This table brings together 16 crystals of space group P-4m2 and reports their maximum atomic spin moments, which we compute with PBEsol in VASP. The calculations play no part in the mean atomic mass, which the formula already gives.

| crystal | max. spin moment of an atom (μB) | mean atomic mass (u) |
|---|---|---|
| MnTlCuN2 | 2.53 | 70.2 |
| HfVW2O8 | 0.40 | 60.4 |
| Mn3GaFe3P | 2.09 | 54.1 |
| Hf2CoNi3Si4 | 0.21 | 70.4 |
| Ti3Co8Mo | 0.33 | 59.3 |
| Li2CoSe2 | 2.04 | 46.2 |
| Al2Co2CuPt | 1.42 | 71.7 |
| MnFeNi3Pt3 | 3.41 | 109.0 |
| ZnCoO2 | 2.26 | 39.1 |
| ZnNiO2 | 1.11 | 39.0 |
| CrPt2W5 | 0.86 | 170.2 |
| NbCo3Cu3Os | 0.92 | 81.3 |
| Mn2AgAuAs2 | 3.48 | 94.1 |
| FeCo2Ni4Pd | 2.64 | 64.4 |
| FeCo3Ni3Pt | 2.67 | 75.5 |
| Mn3GaFe3As | 2.17 | 59.6 |

The mean atomic mass and the maximum atomic spin moment show no clear relation in this table. The mean atomic mass hardly separates Ti3Co8Mo from Mn3GaFe3As, at 59.3 u and 59.6 u, while the maximum atomic spin moment does, at 0.33 μB and 2.17 μB.